The table lists the minimum direct gaps of 8 crystals that contain gallium, calculated with r2SCAN+rVV10 in VASP. Before the calculations, the structures were relaxed using PBE. The mean atomic mass column follows directly from each formula and was not calculated.

| crystal | mean atomic mass (u) | minimum direct gap (eV) |
|---|---|---|
| Lu2AlGaO6 (Cm) | 54 | 3.983 |
| GaAl3N4 (Pm) | 26 | 3.911 |
| GaAl3N4 (Pmm2) | 26 | 2.847 |
| ScAlGa4N6 (P3m1) | 36 | 2.579 |
| Ga6AsP5 (P3m1) | 54 | 1.268 |
| Ga2HgTe4 (I-4) | 121 | 0.969 |
| GaCuSeS (Cc) | 61 | 0.675 |
| GaAlSb2 (P3m1) | 85 | 0.354 |

The largest minimum direct gap belongs to Lu2AlGaO6 and the smallest minimum direct gap to GaAlSb2. Where the minimum direct gap is larger, the mean atomic mass is mostly lower. For Lu2AlGaO6 and GaAl3N4 (Pmm2) the order is different: Lu2AlGaO6 has the larger minimum direct gap (3.983 eV versus 2.847 eV), while its mean atomic mass (54 u) is higher than that of GaAl3N4 (Pmm2) (26 u).